For 15 crystals of space group R-3m, we calculated the density of states near the Fermi level and Fermi velocity with PBEsol in FLEUR MaX-R8.1, and the results are gathered in the table below. Before these calculations, the structures were relaxed with a different method, r2SCAN. The mean atomic mass is simply worked out from the formula, so it is not a result of the calculations.

```
crystal,DOS within 0.2 eV of the Fermi level (states/eV per atom),mean atomic mass (u),mean Fermi velocity (×10⁵ m/s)
ZnPbTe2,0.19,132,5.7
Cd2SbBr,0.27,107,7.0
HfTaC2,0.28,96,7.4
MgSn,0.32,72,12.1
TiAlN2,0.33,26,5.0
LiBi,0.39,108,9.3
ZrTiN2,0.40,42,6.7
Nb2BC,0.40,52,5.0
ZrVC2,0.45,42,4.0
Sc2SeS,0.52,50,4.0
TiMoN2,0.55,43,5.3
Sc2TeSe,0.59,74,3.2
TaNbSi2,0.64,83,4.9
CuMo,0.73,80,5.8
Y,1.74,89,2.4
```

Y has the highest density of states near the Fermi level of the table, 1.74 states/eV per atom. At the other end is ZnPbTe2, with 0.19 states/eV per atom. There is a general tendency for the Fermi velocity to be lower in crystals whose density of states near the Fermi level is higher. Compare LiBi with ZnPbTe2. Although the density of states near the Fermi level of LiBi (0.39 states/eV per atom) is higher than that of ZnPbTe2 (0.19 states/eV per atom), the Fermi velocity of LiBi (9.3 ×10⁵ m/s) is higher than that of ZnPbTe2 (5.7 ×10⁵ m/s). Likewise, CuMo and ZrVC2 do not follow the tendency. With 0.73 states/eV per atom, the density of states near the Fermi level of CuMo is higher than the 0.45 states/eV per atom of ZrVC2, but its Fermi velocity of 5.8 ×10⁵ m/s is higher than the 4.0 ×10⁵ m/s found for ZrVC2.